# Table of degree of spin polarisation near the Fermi level, density of states near the Fermi level and mean nearest-neighbour distance for crystals of space group Imma

For 10 crystals of space group Imma, the table gives the degree of spin polarisation near the Fermi level, density of states near the Fermi level and mean nearest-neighbour distance. The values come from calculations with PBEsol, carried out in the unnamed code.

| crystal | degree of spin polarisation (%) | DOS within 0.2 eV of the Fermi level (states/eV per atom) | mean nearest-neighbour distance (Å) |
|---|---|---|---|
| FeCo | 57 | 0.694 | 2.41 |
| SrRuS3 | 20 | 0.871 | 2.46 |
| ScMnCo | 7 | 0.934 | 2.48 |
| LuMnCo | 4 | 0.965 | 2.53 |
| HfMnCo | 6 | 1.124 | 2.50 |
| MnCoIr | 12 | 1.216 | 2.50 |
| TiMnCo | 11 | 1.245 | 2.42 |
| CoIrW | 32 | 1.259 | 2.52 |
| TaCoIr | 18 | 1.263 | 2.54 |
| TbAl4 | 82 | 1.630 | 2.76 |

The mean nearest-neighbour distance broadly follows the density of states near the Fermi level. One exception is TiMnCo. Its density of states near the Fermi level of 1.245 states/eV per atom exceeds the 0.965 states/eV per atom of LuMnCo, but its mean nearest-neighbour distance (2.42 Å) is smaller than that of LuMnCo (2.53 Å). Among these crystals, TbAl4 reaches the highest density of states near the Fermi level. The crystal with the lowest density of states near the Fermi level is FeCo.